## Crystals that contain selenium: density, maximum atomic spin moment and mean nearest-neighbour distance

For 6 crystals that contain selenium we have calculated the density, maximum atomic spin moment and mean nearest-neighbour distance with PBEsol, using CP2K, and the results are collected in the following table.

```
crystal             density (g/cm³)  max. spin moment of an atom (μB)  mean nearest-neighbour distance (Å)
MnCu2SnSe4 (I-42m)              5.4                               4.5                                2.448
HfVSe4 (Pc)                     6.9                               1.8                                2.469
Ru3Pb2Se2 (R-3m)               10.4                               0.4                                2.574
VSe (NiAs type)                 6.3                               2.4                                2.578
MnCu2SnSe4 (Pmm2)               5.4                               4.4                                2.445
FeSe3C (R-3c)                   6.1                               1.8                                1.989
```

In most cases, a crystal with a larger maximum atomic spin moment has a lower density, though this should be read as a tendency rather than a strict rule. Looking closely, VSe and FeSe3C do not fit the pattern. The maximum atomic spin moment is 2.4 μB for VSe and 1.8 μB for FeSe3C, while the density is 6.3 g/cm³ for VSe and 6.1 g/cm³ for FeSe3C, so the density of VSe is higher.